Calculated volume per atom and density of elemental crystals

Below are 14 elemental crystals with their volume per atom and density, each calculated with PBE+D3(BJ) using the unnamed code.

```
crystal	volume per atom (Å³)	density (g/cm³)
Br (I4/mmm)	28.73	4.6
Ca (P6_3/mmc)	40.25	1.7
Ge (P6_3/mmc)	21.27	5.7
In (P6_3/mmc)	26.08	7.3
Hf (fcc)	21.82	13.6
P (Imma)	14.23	3.6
Pb (I4/mmm)	30.45	11.3
Be (I4/mmm)	7.34	2.0
Si (P6_3/mmc)	19.90	2.3
As (Pm-3m)	19.41	6.4
Al (fcc)	15.82	2.8
Ba (fcc)	60.23	3.8
Ba (bcc)	59.48	3.8
Y (hcp)	31.49	4.7
```

The density and the volume per atom show no clear relation in this table. To obtain the density in g/cm³, one divides the mean atomic mass in u by the volume per atom in Å³ and multiplies the result by 1.6605. Of all entries, Ba (fcc) has the largest volume per atom (60.23 Å³) and Be the smallest volume per atom (7.34 Å³).